### Band gap, shortest interatomic distance and volume per atom in crystals that contain hafnium

This entry collects band gap, shortest interatomic distance and volume per atom for 14 crystals that contain hafnium. None of the values is measured: I calculated all of them in the unnamed code with PBEsol.

| crystal | band gap (eV) | shortest distance (Å) | volume per atom (Å³) |
|---|---|---|---|
| HfGe2 (fluorite) | 0.00 | 2.75 | 21.4 |
| HfSi2 (fluorite) | 0.00 | 2.68 | 19.7 |
| Hf2PbC (P6_3/mmc) | 0.00 | 2.27 | 17.6 |
| HfGe2 (Cmcm) | 0.00 | 2.60 | 17.4 |
| HfRu (CsCl type) | 0.00 | 2.78 | 16.5 |
| SrHfN2 (R-3m) | 0.17 | 2.25 | 14.0 |
| SrHfO3 (Imma) | 4.00 | 2.07 | 13.5 |
| SrHfO3 (I4/mcm) | 4.09 | 2.07 | 13.5 |
| HfC (rock salt) | 0.00 | 2.30 | 12.2 |
| Hf2Al4C5 (R-3m) | 0.00 | 1.94 | 11.7 |
| HfO2 (P2_1/c) | 3.97 | 2.04 | 11.4 |
| HfN (rock salt) | 0.00 | 2.25 | 11.4 |
| HfTiO4 (P2_12_12) | 2.73 | 1.89 | 11.2 |
| HfSiO4 (I4_1/amd) | 5.38 | 1.63 | 10.8 |

On the whole, the shortest interatomic distance is larger where the volume per atom is larger. Compare SrHfN2 and HfC. Although the volume per atom of SrHfN2 (14.0 Å³) is larger than that of HfC (12.2 Å³), the shortest interatomic distance of SrHfN2 (2.25 Å) is smaller than that of HfC (2.30 Å).

Another case that does not fit is HfSi2 compared with HfRu. With 19.7 Å³ against 16.5 Å³, HfSi2 has the larger volume per atom, and still its shortest interatomic distance of 2.68 Å is smaller than the 2.78 Å I obtain for HfRu. The 5 crystals that contain oxygen have a mean shortest interatomic distance of 1.94 Å. The others average 2.42 Å. The largest shortest interatomic distance in the table belongs to HfRu (2.78 Å), the smallest to HfSiO4 (1.63 Å).